Table of computed density of states near the Fermi level and work function for films with (111) faces

For 8 films with (111) faces, the density of states near the Fermi level and work function given here were obtained from calculations with RPBE, performed in VASP 6.6.1. The crystal structures used in these calculations had previously been relaxed with PBEsol.

| crystal | crystal structure | film | DOS within 0.2 eV of the Fermi level (states/eV per atom) | work function (eV) |
|---|---|---|---|---|
| AgPt3(111) | Cu3Au type | 6.8 Å | 1.1 | 5.22 |
| CuAu3(111) | Cu3Au type | 9.2 Å | 0.2 | 4.80 |
| AlPt3(111) | Cu3Au type | 6.7 Å | 0.9 | 5.00 |
| CoAu(111) | – | 8 Å, Au at the surface | 0.4 | 4.74 |
| Co(111) | – | 8 Å, Co at the surface | 0.8 | 4.85 |
| Li3As(111) | Cu3Au type | 6.8 Å | 0.4 | 3.70 |
| Pd(111) | fcc | 13.4 Å | 2.2 | 5.06 |
| Ir(111) | fcc | 8.8 Å | 1.0 | 5.31 |

The highest density of states near the Fermi level in the table belongs to Pd(111), with 2.2 states/eV per atom. The lowest density of states near the Fermi level is that of CuAu3(111), with 0.2 states/eV per atom. The work function and the density of states near the Fermi level vary largely in the same direction: a larger work function usually coincides with a higher density of states near the Fermi level. Ir(111) and Pd(111) do not follow the tendency. The work function is 5.31 eV for Ir(111) and 5.06 eV for Pd(111), so larger for Ir(111), while the density of states near the Fermi level of Ir(111) (1.0 states/eV per atom) is lower than that of Pd(111) (2.2 states/eV per atom). For AlPt3(111) the work function is 5.00 eV and for Pd(111) it is 5.06 eV, almost the same value, while the density of states near the Fermi level amounts to 0.9 states/eV per atom for the former and 2.2 states/eV per atom for the latter.